### Table of surface energy and maximum atomic spin moment for films with (001) faces that contain silicon

The table lists surface energy and maximum atomic spin moment for 10 films with (001) faces that contain silicon, calculated at the PBEsol level with VASP.

```
crystal	crystal structure	film	surface energy (J/m²)	max. spin moment of an atom (μB)
FeSi(001)	P2_13	4.4 Å	2.546	1.9
MnSi(001)	P2_13	9.0 Å	2.466	2.7
MnCoSi(001)	Pnma	10.2 Å	2.681	3.4
Co2Si(001)	Pnma	10.5 Å	2.652	1.1
LaMnSi2(001)	Cmcm	10.0 Å	1.589	2.8
FeMoSi2(001)	P2_1	14.0 Å	2.678	1.4
Fe2Si(001)	I4/mmm	17.6 Å	3.163	2.2
CoRuSiGe(001)	P2_1	9.4 Å	2.126	0.9
CrCoSi2(001)	P2_1	4.5 Å	2.488	2.6
CrFeSi2(001)	P2_1	13.5 Å	2.978	1.7
```

The table gives no sign of a systematic relation between maximum atomic spin moment and surface energy. MnCoSi(001) has the largest maximum atomic spin moment in the table (3.4 μB), and CoRuSiGe(001) has the smallest maximum atomic spin moment (0.9 μB). For the 3 crystals that contain manganese, the mean maximum atomic spin moment comes to 3.0 μB, while the other crystals give 1.7 μB.